Here are 7 crystals of space group P6_3/mmc with their band gap and effective electron mass. The values were calculated with r2SCAN+rVV10, using VASP 6.6.1. Before these calculations, the structures were relaxed with r2SCAN, which is a different method from the one used for the values here. I should add that the mean atomic mass was not calculated in the runs. You get it from the formula alone.

```
crystal,band gap (eV),mean atomic mass (u),electron mass (mₑ)
YAlO3,4.290,32.78,0.41
AlInO3,2.999,37.96,0.29
LuAlO3,4.122,49.99,0.38
AlBiO3,1.702,56.79,0.28
CsMgI3,3.669,107.58,0.58
CsMnI3,2.771,113.71,1.87
CsNiI3,1.448,114.46,1.89
```

On the whole, the mean atomic mass goes up with the effective electron mass: where the effective electron mass is larger, the mean atomic mass is mostly higher too. The tendency does not hold for YAlO3 and AlBiO3. Although YAlO3 has a larger effective electron mass (0.41 mₑ against 0.28 mₑ), its mean atomic mass (32.78 u) is lower than that of AlBiO3 (56.79 u). CsNiI3 has the largest effective electron mass in the table, at 1.89 mₑ. The smallest effective electron mass belongs to AlBiO3, at 0.28 mₑ. If you separate out the 4 crystals that contain oxygen, their mean effective electron mass is 0.34 mₑ, compared with 1.45 mₑ for the rest.